For 14 crystals that contain gallium we tabulate the estimated Vickers hardness and elastic constant C12. These are computed results, obtained with MACE-MPA-0 using MACE. The mean atomic mass is simply read off from the formula of each crystal, not obtained from the calculations.

```
crystal      structure  estimated Vickers hardness (GPa)  mean atomic mass (u)  C12 (GPa)
Ga4InN5            I-4                             13.04                 46.37       87.2
GaAl3As4          P3m1                              5.08                 56.29       62.2
GaIn3As2N2        P3m1                              4.73                 74.01       54.2
GaIn2AsP2         P3m1                              4.10                 72.71       44.6
Ga4SbAs3         P-43m                              4.18                 78.18       43.7
GaIn4As2P3         R3m                              3.87                 77.18       42.7
GaIn3As4          P3m1                              3.56                 89.23       42.5
Ga4Sb3P          P-43m                              4.23                 84.39       42.1
Al4GaP5          I-4m2                              6.60                 33.25       40.4
GaInAs2            R3m                              3.46                 83.60       36.6
Ga2AsP           P-4m2                              6.29                 61.34       35.4
AlGa4Sb5           I-4                              3.86                 91.47       32.6
Ga2In3Sb4As        R3m                              3.00                104.59       30.4
GaIn4Sb5         I-4m2                              2.81                113.78       17.6
```

Of the crystals listed, Ga4InN5 has the highest elastic constant C12 (87.2 GPa) and GaIn4Sb5 the lowest (17.6 GPa). As a general trend, a crystal with a higher mean atomic mass tends to have a lower elastic constant C12. Compare GaIn3As2N2 with Al4GaP5. The mean atomic mass is 74.01 u for GaIn3As2N2 and 33.25 u for Al4GaP5, so GaIn3As2N2 has the higher mean atomic mass, but its elastic constant C12 is higher: 54.2 GPa against 40.4 GPa.